# Minimum optical phonon frequency and maximum zone-centre phonon frequency without LO shift of crystals that contain fluorine

For this part of the report, 20 crystals that contain fluorine were calculated with PET-OMat-S in UPET, and their minimum optical phonon frequency and maximum zone-centre phonon frequency without LO shift are given in the table.

\begin{tabular}{lrr}
\hline
crystal & min. optical phonon at Γ (cm⁻¹) & max. phonon at Γ, no LO shift (cm⁻¹) \\
\hline
KZnCO3F (P-6m2) & -327.86 & 1451.9 \\
KMnCO3F (P-6m2) & -235.65 & 1448.8 \\
VCuI2F (P2/m) & -162.83 & 260.8 \\
Mn3PtF8 (P-42m) & -146.44 & 402.0 \\
Al3C2F (P-4m2) & -134.44 & 587.9 \\
Rb3CoF6 (I4/mmm) & -109.06 & 724.2 \\
Mn3CuF8 (P-42m) & -99.59 & 405.7 \\
KNaCoF4 (I4mm) & -77.79 & 434.3 \\
Na2VF6 (C2/m) & -70.85 & 588.3 \\
KNaNiF4 (I4mm) & -65.50 & 459.0 \\
ZnIn2F4 (I4/mmm) & -63.20 & 369.1 \\
Rb2TeF6 (Fm-3m) & -55.11 & 496.4 \\
TiNiF6 (Fm-3m) & -37.03 & 665.9 \\
SrMnF6 (Fm-3m) & -25.19 & 595.1 \\
SnF2 (P4\_12\_12) & 29.28 & 406.4 \\
MgCoF4 (Cmmm) & 39.30 & 487.2 \\
Ti3C2F (P-4m2) & 94.48 & 574.5 \\
YOF (R-3m) & 131.72 & 471.5 \\
SrHF (half-Heusler) & 205.80 & 775.5 \\
TiF2 (fluorite) & 283.28 & 326.2 \\
\hline
\end{tabular}

Sorting the crystals by maximum zone-centre phonon frequency without LO shift did not bring them into any recognisable order of minimum optical phonon frequency.

A negative entry in the phonon table marked an imaginary frequency. We took this to mean that the structure was not stable as it was set up. The calculations did not establish whether all of the crystals can be synthesised, and some of them are known only on paper.